## Computed electron affinity, ionisation energy and band gap for films with (11-20) faces

This table gives calculated electron affinity, ionisation energy and band gap for 9 films with (11-20) faces. The calculations used LDA and were run in SIESTA 5.4.2. For the relaxation of the structures, which was done first, r2SCAN was used.

| crystal | crystal structure | film | electron affinity (eV) | ionisation energy (eV) | band gap (eV) |
|---|---|---|---|---|---|
| CdHgSeS(11-20) | P3m1 | 6.4 Å | 4.4 | 6.060 | 1.7 |
| MgHgTe2(11-20) | R3m | 9.2 Å | 4.1 | 5.590 | 1.5 |
| In2SbAs(11-20) | P3m1 | 4.4 Å | 3.7 | 5.287 | 1.6 |
| Al3Ga2As5(11-20) | R3m | 6.0 Å | 5.0 | 5.361 | 0.4 |
| ScInO3(11-20) | R3m | 5.1 Å | 4.3 | 6.123 | 1.9 |
| AlGaPN(11-20) | P3m1 | 8.7 Å | 4.4 | 5.094 | 0.7 |
| Pb2TeS(11-20) | R-3m | 8.9 Å | 3.7 | 4.764 | 1.1 |
| Ga2In3As3P2(11-20) | R3m | 4.1 Å | 3.7 | 5.419 | 1.7 |
| Zn2HgTe3(11-20) | P3m1 | 4.4 Å | 3.4 | 5.563 | 2.1 |

There is a general tendency for the band gap to be larger when the ionisation energy is higher. Against this tendency, the band gap of CdHgSeS(11-20) is smaller than that of Zn2HgTe3(11-20), 1.7 eV as opposed to 2.1 eV, even though CdHgSeS(11-20) has the higher ionisation energy of the two (6.060 eV as opposed to 5.563 eV).

The 3 crystals that contain gallium have a mean band gap of 0.9 eV, compared with 1.6 eV for the rest. The largest band gap belongs to Zn2HgTe3(11-20) (2.1 eV), the smallest to Al3Ga2As5(11-20) (0.4 eV).